**Results on mean nearest-neighbour distance, electron affinity and ionisation energy for films that contain mercury**

The table below lists mean nearest-neighbour distance, electron affinity and ionisation energy for 10 films that contain mercury, all calculated at the PBEsol level with the unnamed plane-wave code.

```
crystal            crystal structure                    film  mean nearest-neighbour distance (Å)  electron affinity (eV)  ionisation energy (eV)
ZnHgS2(10-10)                 P6_3mc                   3.4 Å                                2.288                   4.120                     5.5
Zn3Hg2S5(11-20)                    –   8 Å, S at the surface                                2.331                   4.388                     5.9
Zn3Hg2Se5(100)                  Imm2                   8.2 Å                                2.439                   4.351                     5.5
ZnHgSe2(100)                  Pna2_1                  10.7 Å                                2.450                   4.633                     5.5
Hg5Te3S2(110)                      –  12 Å, S at the surface                                2.656                   5.138                     5.2
GaHgSbTe(11-20)                  R3m                   6.6 Å                                2.656                   4.571                     4.8
ZnHg4Te4Se(11-20)                R3m                   9.0 Å                                2.666                   4.290                     5.0
ZnCd3HgTe5(010)                   Cm                   6.8 Å                                2.703                   3.794                     5.2
MgHgTe2(110)                   I-42d                  11.4 Å                                2.761                   3.996                     5.4
HgTe(110)                zinc blende                  11.6 Å                                2.775                   4.447                     4.8
```

For mean nearest-neighbour distance, the range runs from 2.288 Å for ZnHgS2(10-10) up to 2.775 Å for HgTe(110). With some exceptions, the crystals whose ionisation energy is higher show a smaller mean nearest-neighbour distance. The trend does not hold for MgHgTe2(110) and GaHgSbTe(11-20). Although MgHgTe2(110) has the higher ionisation energy (5.4 eV against 4.8 eV), its mean nearest-neighbour distance is larger: 2.761 Å against 2.656 Å.